# Calculated minimum direct gaps for crystals that contain cadmium

The minimum direct gaps shown for the following 15 crystals that contain cadmium were obtained by calculation, with HSE06 as the method and VASP 6.6.1 as the code. All geometries had been relaxed with PBE+D3(BJ) prior to the calculations reported here. Mean atomic masses are derived from the formulas and are not outputs of the calculations.

| crystal | structure | mean atomic mass (u) | minimum direct gap (eV) |
|---|---|---|---|
| ZnCdSn2O4 | P4/nmm | 60 | 1.67 |
| MgCdBr2Cl2 | Cm | 61 | 4.83 |
| CdO | zinc blende | 64 | 1.00 |
| Zn3CdSn2O6 | Pmm2 | 53 | 0.95 |
| CdPbI4 | R-3m | 138 | 3.01 |
| CdBr2 | R-3m | 91 | 4.15 |
| CdSe | P3_221 | 96 | 1.42 |
| CdCl2 | Ibam | 61 | 4.48 |
| ZnCdTeSe | Pmm2 | 96 | 1.28 |
| CdCl2 | R-3m | 61 | 5.02 |
| ZnCdP2S6 | C2 | 43 | 3.58 |
| CdPbI4 | P2/m | 138 | 3.36 |
| CdH2O2 | P3m1 | 29 | 3.47 |
| ZnCd3Se4 | I-42m | 90 | 1.52 |
| CdSnO2 | I4mm | 66 | 1.65 |

There is no clear connection between the minimum direct gap and the mean atomic mass of these crystals. On average, the minimum direct gap is 4.78 eV for the 3 crystals that contain chlorine, and 2.25 eV for the rest.